### Calculated maximum shift of a host atom, defect formation energy and gap between filled and empty levels of point defects in crystals that contain sulfur

For 7 point defects in crystals that contain sulfur we compute the maximum shift of a host atom, defect formation energy and gap between filled and empty levels with vdW-DF-cx in SIESTA. The table gives the values.

| crystal | crystal structure | defect | max. shift of a host atom (Å) | defect formation energy (eV) | gap between filled and empty levels (eV) |
|---|---|---|---|---|---|
| Hf2Se3S | P3m1 | Se-on-S antisite, −2% biaxial strain in the (0001) plane, cell of 24 atoms | 0.03 | 0.780 | 0.000 |
| BiSb3Te4S2 | Cm | Te-on-S antisite (3-fold site), cell of 30 atoms | 0.11 | 0.423 | 0.118 |
| Cd2HgSeS2 | P3m1 | Hg-on-Se antisite, +1.6% biaxial strain in the (0001) plane, cell of 24 atoms | 0.67 | 2.797 | 0.131 |
| W3MoS8 | Imm2 | S vacancy (site 4 of 4), cell of 23 atoms | 0.04 | 3.551 | 0.218 |
| ZrHfS4 | P-3m1 | Hf vacancy, +1.5% biaxial strain in the (0001) plane, cell of 23 atoms | 1.77 | 7.478 | 0.749 |
| CdZnS2 | P3m1 | Cd-on-Zn antisite (site 2 of 2), cell of 32 atoms | 0.13 | 0.223 | 1.434 |
| MgCdS2 | R-3m | O interstitial, cell of 29 atoms | 0.72 | −0.961 | 1.577 |

Sorting by gap between filled and empty levels, we find that the maximum shift of a host atom mostly rises along with it. A case that does not fit is the comparison of the S vacancy in W3MoS8 (gap between filled and empty levels 0.218 eV, maximum shift of a host atom 0.04 Å) with the Te-on-S antisite in BiSb3Te4S2 (gap between filled and empty levels 0.118 eV, maximum shift of a host atom 0.11 Å), where the larger gap between filled and empty levels is accompanied by a smaller maximum shift of a host atom.